For 7 films that contain platinum, the table gives the density of states near the Fermi level and maximum atomic spin moment as calculated in FLEUR at the LDA (VWN) level. All structures had been relaxed beforehand with PBEsol.

| crystal | crystal structure | film | DOS within 0.2 eV of the Fermi level (states/eV per atom) | max. spin moment of an atom (μB) |
|---|---|---|---|---|
| CoPt2Ir(010) | – | 8 Å, Co at the surface | 1.556 | 1.822 |
| NiPt2Ir(010) | – | 8 Å, Ni at the surface | 1.458 | 0.000 |
| Fe3Pt(111) | Cu3Au type | 6.4 Å | 1.371 | 2.731 |
| CoNiPt2(110) | Pmmm | 8.6 Å | 1.264 | 1.941 |
| Ni2Ag3Pt3(111) | – | 9 Å, Pt at the surface | 1.248 | 0.506 |
| FeNi2Pt(110) | Pmmm | 8.4 Å | 1.154 | 2.925 |
| FePt(110) | P4/mmm | 7.6 Å | 1.149 | 3.023 |

The maximum atomic spin moment and the density of states near the Fermi level tend to move in opposite directions: a larger maximum atomic spin moment usually comes with a lower density of states near the Fermi level. The tendency does not hold for Fe3Pt(111) and Ni2Ag3Pt3(111). Although Fe3Pt(111) has a larger maximum atomic spin moment (2.731 μB against 0.506 μB), its density of states near the Fermi level of 1.371 states/eV per atom is higher than the 1.248 states/eV per atom of Ni2Ag3Pt3(111). For the 3 entries that contain iron, the mean density of states near the Fermi level comes to 1.225 states/eV per atom. The other entries average 1.381 states/eV per atom.